# Crystals of space group P6/mmm that contain tin: density and lattice parameter c

The density and lattice parameter c in this table come from r2SCAN calculations in the unnamed code and cover 11 crystals of space group P6/mmm that contain tin.

```
crystal	density (g/cm³)	c (Å)
IrSn	13.038	4.3448
PtSn	12.457	4.4712
Ni3AuSn2	10.164	4.2054
CoSn	8.882	4.1879
Ni3Sn2Sb	8.648	4.2473
InNi3Sn2	8.600	4.2298
In2Ni3Sn	8.551	4.3982
Ni3CuSn2	8.319	4.2330
FeSn	7.894	4.5175
Mn3Ge2Sn	7.338	4.0158
BaSn5	6.339	5.2243
```

I looked for a link between lattice parameter c and density here and did not find a clear one.